This table covers 9 crystals that contain scandium. It shows band gap, effective hole mass and effective electron mass. These were computed with PBE, using VASP 6.6.1. Geometry: relaxed with PBEsol before the calculations shown here. Keep in mind that PBE usually gives band gaps smaller than the measured values.

```
crystal     structure  band gap (eV)  hole mass (mₑ)  electron mass (mₑ)
LaSc2S4Br      P4/mmm            0.8           0.623                0.73
YSc2AlN4           P1            0.4           0.591                0.28
BaSc2Si2O8        P-3            4.6           5.834                0.55
YSc2In2N5         R3m            0.7           0.423                0.37
ScAl2InN4        P3m1            1.6           0.599                0.29
Sc2GaN3        I4/mmm            0.4           0.346                0.25
YSc2GaN4        I-4m2            0.6           0.303                0.27
YScO3            P3m1            3.7           0.901                0.97
Sc2AlGaN4      P4/mmm            0.4           0.264                0.30
```

The mean band gap is 0.7 eV for the 6 crystals that contain nitrogen, and 3.0 eV for the others. Compare band gap and effective hole mass. In most cases, the crystal with the larger band gap also has the larger effective hole mass. YSc2GaN4 and YSc2AlN4 are one exception. The band gap of YSc2GaN4 is larger (0.6 eV against 0.4 eV). But its effective hole mass is smaller (0.303 mₑ against 0.591 mₑ).